## Calculated mean nearest-neighbour distance and effective hole mass for crystals that contain aluminium

The following mean nearest-neighbour distance and effective hole mass of 9 crystals that contain aluminium were calculated with the unnamed code at the PBEsol level.

| crystal | mean nearest-neighbour distance (Å) | hole mass (mₑ) |
|---|---|---|
| AlGaO3 (C2/m) | 1.8074 | 4.17 |
| Al5InN6 (P31m) | 1.9083 | 0.67 |
| Al3In2N5 (Immm) | 2.0964 | 0.58 |
| AlAuS2 (P3m1) | 2.3595 | 0.51 |
| Al5InP6 (P3m1) | 2.3827 | 0.39 |
| Al3As2P (Cmc2_1) | 2.3975 | 0.34 |
| AlAgSiTe4 (I-4) | 2.5829 | 0.25 |
| Al3InAs4 (P-43m) | 2.4837 | 0.21 |
| Al2GaSb2P (I-4m2) | 2.5267 | 0.14 |

The effective hole mass tends to run against the mean nearest-neighbour distance: a larger mean nearest-neighbour distance usually comes with a smaller effective hole mass. AlAgSiTe4 and Al3InAs4 go against this tendency: AlAgSiTe4 has the larger mean nearest-neighbour distance (2.5829 Å against 2.4837 Å), yet its effective hole mass is larger (0.25 mₑ against 0.21 mₑ).